# Films with (001) faces, surface energy and mean nearest-neighbour distance from calculation

Table contents: surface energy and mean nearest-neighbour distance of 14 films with (001) faces, from MEAM calculations performed with LAMMPS.

```
crystal      crystal structure    film  surface energy (J/m²)  mean nearest-neighbour distance (Å)
Ti(001)                    fcc  16.2 Å                  2.482                                 2.86
Ag(001)                    fcc   6.1 Å                  0.971                                 2.84
Pt(001)                    fcc  17.9 Å                  2.273                                 2.76
Pd(001)                    fcc  15.5 Å                  1.735                                 2.74
CoPd(001)                 C2/m  17.5 Å                  2.035                                 2.57
Ni3Pd2(001)               Immm  20.3 Å                  1.825                                 2.53
Ni2Pt(001)                P2/m  18.8 Å                  1.594                                 2.52
Ni(001)                    fcc   5.3 Å                  1.936                                 2.47
Fe4Co(001)              I4/mmm  14.3 Å                  2.522                                 2.47
Al4Ni3(001)               C2/m   6.2 Å                  1.850                                 2.47
Fe3Ni2(001)               Immm  13.1 Å                  2.186                                 2.46
FeCo(001)                 P2/c   5.7 Å                  2.365                                 2.39
NbC(001)             rock salt   9.0 Å                  2.453                                 2.21
AlN(001)             rock salt   8.1 Å                  1.577                                 2.05
```

Within this table, mean nearest-neighbour distance does not follow surface energy in any evident way. Among the listed crystals, surface energy is highest for Fe4Co(001) (2.522 J/m²) and lowest for Ag(001) (0.971 J/m²). For Ti(001) and NbC(001), surface energy agrees closely (2.482 J/m² against 2.453 J/m²), but mean nearest-neighbour distance does not (2.86 Å against 2.21 Å). Mean surface energy: 2.358 J/m² for the 3 crystals that contain iron, 1.885 J/m² for the rest.